## Table of band gap and volume per atom for crystals with the cubic perovskite structure that contain bromine

For 12 crystals with the cubic perovskite structure that contain bromine I computed band gap and volume per atom at the r2SCAN level in GPAW 26.7.0. The table gives the values.

| crystal | band gap (eV) | volume per atom (Å³) |
|---|---|---|
| CsHgBr3 | 0.00 | 35.37 |
| RbPbBr3 | 1.98 | 41.58 |
| RbHgBr3 | 0.00 | 34.80 |
| CsCaBr3 | 5.19 | 37.31 |
| CaTlBr3 | 3.72 | 35.79 |
| KHgBr3 | 0.00 | 34.49 |
| TlHgBr3 | 0.00 | 33.96 |
| CsPbBr3 | 1.99 | 41.93 |
| NaHgBr3 | 0.00 | 34.16 |
| NaCaBr3 | 3.79 | 36.03 |
| RbCdBr3 | 1.44 | 33.33 |
| CaLiBr3 | 3.74 | 35.92 |

The largest volume per atom in the table belongs to CsPbBr3 (41.93 Å³), the smallest to RbCdBr3 (33.33 Å³). Crystals with a larger volume per atom mostly have a larger band gap as well. This does not hold for CsHgBr3 and RbCdBr3. Although CsHgBr3 has the larger volume per atom (35.37 Å³ against 33.33 Å³), its band gap of 0.00 eV is smaller than that of RbCdBr3, 1.44 eV. The series NaHgBr3 34.16 Å³, KHgBr3 34.49 Å³, RbHgBr3 34.80 Å³, CsHgBr3 35.37 Å³ shows the volume per atom rising at each step down the group. Among the entries, 5 crystals contain mercury. Their mean volume per atom comes to 34.56 Å³, while the remaining crystals give 37.41 Å³.